## Calculated maximum shift of a host atom, maximum gap near the Fermi level, defect formation energy and outward shift of the neighbours of oxygen vacancies

The entries in the table are the maximum shift of a host atom, maximum gap near the Fermi level, defect formation energy and outward shift of the neighbours of 11 oxygen vacancies, computed with PBEsol in the unnamed code.

```
crystal       crystal structure                                               defect  max. shift of a host atom (Å)  max. gap near the Fermi level (eV)  defect formation energy (eV)  mean outward shift of neighbours (Å)
GeBi2O5                  Cmc2_1            O vacancy (1-fold site), cell of 31 atoms                            0.2                                 2.3                         2.884                                -0.219
LiH3C3N3ClO3                R3m                          O vacancy, cell of 27 atoms                            0.2                                 3.3                         4.399                                -0.197
Si3GeO8                      P1            O vacancy (site 2 of 8), cell of 23 atoms                            0.4                                 4.1                         4.198                                -0.189
LiGaMo2O8                   P-1            O vacancy (site 4 of 8), cell of 23 atoms                            0.7                                 1.8                         4.421                                -0.152
Al2O3                       R3m            O vacancy (site 1 of 3), cell of 34 atoms                            0.1                                 3.3                         5.654                                -0.123
Al4SnO8                    C2/m           O vacancy (next to 3 Al), cell of 25 atoms                            0.1                                 2.6                         6.336                                -0.071
Mg2ZnO3                  P2_1/m  O vacancy (next to 4 Mg and 2 Zn), cell of 23 atoms                            0.3                                 2.0                         5.558                                -0.033
Ti2MnCdO6                    Pc            O vacancy (site 3 of 6), cell of 39 atoms                            0.5                                 0.3                         4.964                                -0.033
AlIn2Cu3O6                 C2/m  O vacancy (next to 1 Al and 1 Cu), cell of 35 atoms                            0.3                                 1.3                         3.968                                -0.030
Si3Sn9O16                  C222            O vacancy (site 5 of 6), cell of 27 atoms                            0.4                                 1.0                         3.608                                 0.365
MnHO2                    P2_1/c            O vacancy (3-fold site), cell of 31 atoms                            0.5                                 0.4                         4.046                                 0.450
```

- The outward shift of the neighbours ranges from -0.219 Å for the O vacancy in GeBi2O5 to 0.450 Å for the O vacancy in MnHO2.
- Crystals with a larger maximum gap near the Fermi level tend to have a smaller outward shift of the neighbours, although the trend is not without exceptions.
- An exception is found in the O vacancy in Al2O3 and the O vacancy in GeBi2O5, where the crystal with the larger maximum gap near the Fermi level, the O vacancy in Al2O3 (3.3 eV against 2.3 eV), has the larger outward shift of the neighbours, -0.123 Å against -0.219 Å.

Each defect is neutral, and its energy is given for atoms exchanged with the pure elements.